Calculations with optB88-vdW in SIESTA 5.4.2 gave the band gap, mean nearest-neighbour distance and density of 12 crystals that contain selenium. The table below shows the results.

\begin{tabular}{lrrr}
\hline
crystal & band gap (eV) & mean nearest-neighbour distance (Å) & density (g/cm³) \\
\hline
W2Se3S (P3m1) & 0.87 & 2.534 & 8.513 \\
PtWSe4 (P2/m) & 0.00 & 2.571 & 8.461 \\
Hf2TiNbSe8 (Cmm2) & 0.00 & 2.560 & 6.244 \\
VMoSe4 (P-6m2) & 0.00 & 2.548 & 6.041 \\
CoCuSe2 (P-4m2) & 0.00 & 2.438 & 5.839 \\
GaInTeSe2 (Cm) & 0.00 & 2.697 & 5.717 \\
Zn2Cd3HgSe6 (P3m1) & 0.18 & 2.593 & 5.665 \\
Ge4Se3S (Pmm2) & 0.59 & 2.541 & 4.933 \\
BaSe (rock salt) & 2.35 & 3.320 & 4.906 \\
Sc2Ge2Se5 (P-3m1) & 1.03 & 2.748 & 4.815 \\
CaSe (rock salt) & 2.29 & 2.968 & 3.779 \\
Al2TeSe (Cm) & 1.07 & 2.559 & 3.723 \\
\hline
\end{tabular}

The band gap and the density tend to move in opposite directions. A larger band gap usually goes with a lower density. W2Se3S goes against this tendency when set beside GaInTeSe2. Its band gap is larger (0.87 eV against 0.00 eV). Its density is higher (8.513 g/cm³ against 5.717 g/cm³).